Calculated values, PBE in VASP 6.6.1: formation energy and volume per atom for 7 crystals of space group R32, one row per crystal.

```
crystal     formation energy (eV/atom)  volume per atom (Å³)
LaAl2SbO6                        -2.63                 10.97
YSc2TiO6                         -3.16                 12.49
CsBe2BO3F2                       -2.85                 14.17
CeIn2PbO6                        -1.86                 14.43
CaAl9Fe3                         -0.21                 16.67
Ta3Nb3P5C                        -0.43                 18.47
Ag3SI                            -0.12                 24.78
```

I get the lowest formation energy for YSc2TiO6 (-3.16 eV/atom) and the highest formation energy for Ag3SI (-0.12 eV/atom). The volume per atom and the formation energy tend to rise together in this table, although a few rows break the pattern. One exception is YSc2TiO6: its volume per atom is larger than that of LaAl2SbO6 (12.49 Å³ against 10.97 Å³), yet its formation energy is lower (-3.16 eV/atom against -2.63 eV/atom). The 4 crystals that contain oxygen have a mean formation energy of -2.62 eV/atom, the others one of -0.25 eV/atom.